**Electron affinity and band gap for a set of films with (110) faces**

Each row of the table below is one of 10 films with (110) faces. The columns give the electron affinity and band gap, which we calculated with PBE+D3 in VASP. As a first step, done beforehand, the crystal structures had been relaxed with PBE.

| crystal | crystal structure | film | electron affinity (eV) | band gap (eV) |
|---|---|---|---|---|
| RbKCl2(110) | P4/mmm | 19.7 Å | 1.292 | 4.8 |
| CdO(110) | zinc blende | 10.9 Å | 5.197 | 0.5 |
| CuInS2(110) | I-42d | 7.9 Å | 4.415 | 0.7 |
| SiC(110) | zinc blende | 7.7 Å, H-capped | 3.037 | 2.1 |
| CuBr(110) | zinc blende | 12.1 Å | 4.044 | 1.2 |
| SiCO4(110) | C222_1 | 9.0 Å | 4.324 | 4.7 |
| NaS2(110) | I-42d | 3.4 Å | 2.908 | 2.3 |
| GaCuSe2(110) | I-42d | 8.0 Å | 4.157 | 1.0 |
| InCuSe2(110) | I-42d | 8.3 Å | 4.410 | 0.6 |
| SiO2(110) | C222_1 | 13.1 Å | 4.928 | 1.6 |

The largest band gap in the table belonged to RbKCl2(110), with 4.8 eV, and the smallest to CdO(110), with 0.5 eV. As a rule, a larger band gap went along with a smaller electron affinity in this table. The rule was a tendency, and it had exceptions. The trend did not hold for every pair. SiCO4(110) had the larger band gap (4.7 eV against 2.1 eV), yet its electron affinity (4.324 eV) was larger than that of SiC(110) (3.037 eV). A second case that broke the pattern involved SiO2(110) and GaCuSe2(110). For SiO2(110) we obtained a band gap of 1.6 eV and an electron affinity of 4.928 eV, and for GaCuSe2(110) a band gap of 1.0 eV and an electron affinity of 4.157 eV. So SiO2(110) had the larger band gap, but its electron affinity was larger. We split the table into two groups. The 4 crystals that contain copper had a mean band gap of 0.9 eV, and the rest had a mean of 2.7 eV.